**Computed values for crystals that contain palladium: formation energy, degree of spin polarisation near the Fermi level and density of states near the Fermi level**

For 13 crystals that contain palladium we have calculated the formation energy, degree of spin polarisation near the Fermi level and density of states near the Fermi level with PBEsol, using GPAW 26.7.0, and the results are collected in the following table.

```
crystal               formation energy (eV/atom)  degree of spin polarisation (%)  DOS within 0.2 eV of the Fermi level (states/eV per atom)
Co2AgPd (P2/m)                              0.29                            73.51                                                      1.167
FeCoPd2 (Heusler)                           0.15                            87.13                                                      1.574
MnFe6Pd (P4/mmm)                            0.12                             7.77                                                      1.161
Fe2Co5Pd3 (P3m1)                            0.11                            58.60                                                      1.171
Mn2PdPt (F-43m)                             0.09                            11.77                                                      1.171
MnCoCu5Pd (Pmm2)                            0.07                            30.31                                                      0.623
FeCo2Pd (P2/m)                              0.07                            67.05                                                      0.881
Fe5Co2Ni2Pd (P4/mmm)                        0.05                            72.68                                                      1.107
MnFeNiPd (Pmm2)                             0.04                            41.98                                                      0.887
FePd2Pt (Heusler)                           0.03                            20.55                                                      0.824
Fe3CoNiPd (P4mm)                            0.01                            67.32                                                      1.006
MnPdTe2 (P-3m1)                            -0.20                            12.52                                                      0.533
Co3Pd3Si2Ge (Pm)                           -0.41                            45.60                                                      0.796
```

The density of states near the Fermi level spans a range from 0.533 states/eV per atom for MnPdTe2 up to 1.574 states/eV per atom for FeCoPd2. The density of states near the Fermi level tends to follow the formation energy. Crystals whose formation energy is higher mostly show a higher density of states near the Fermi level, though not in every case. The tendency does not hold for MnCoCu5Pd and Fe3CoNiPd. Here the crystal with the higher formation energy, MnCoCu5Pd (0.07 eV/atom against 0.01 eV/atom), has the lower density of states near the Fermi level: 0.623 states/eV per atom against 1.006 states/eV per atom.